For each of 7 crystals that contain yttrium, the table gives effective hole mass and band gap. The values come from calculations with PBE, carried out in SIESTA. The crystal structures were relaxed beforehand with PBEsol.

```json
[
  {"crystal": "YSc2Al3N6", "structure": "P2/m", "hole mass (mₑ)": 0.31, "band gap (eV)": 0.7},
  {"crystal": "YScAl4N6", "structure": "Pm", "hole mass (mₑ)": 0.44, "band gap (eV)": 1.3},
  {"crystal": "Y4Sc3InN8", "structure": "P2/m", "hole mass (mₑ)": 0.44, "band gap (eV)": 0.4},
  {"crystal": "YAl7N8", "structure": "Cmmm", "hole mass (mₑ)": 0.58, "band gap (eV)": 3.2},
  {"crystal": "YScAl2O6", "structure": "R32", "hole mass (mₑ)": 0.93, "band gap (eV)": 4.1},
  {"crystal": "YTaO4", "structure": "P-4m2", "hole mass (mₑ)": 1.33, "band gap (eV)": 2.4},
  {"crystal": "LuYTa2O8", "structure": "P2", "hole mass (mₑ)": 1.91, "band gap (eV)": 4.0}
]
```

Crystals with a larger band gap tend to have a larger effective hole mass. Against the trend, YSc2Al3N6, although its band gap (0.7 eV) is larger than that of Y4Sc3InN8 (0.4 eV), has an effective hole mass of 0.31 mₑ, which is smaller than the 0.44 mₑ of Y4Sc3InN8. YSc2Al3N6 has the smallest effective hole mass in the table, at 0.31 mₑ. The largest effective hole mass, 1.91 mₑ, is found for LuYTa2O8. The 3 crystals that contain oxygen have a mean effective hole mass of 1.39 mₑ, the remaining ones a mean of 0.44 mₑ.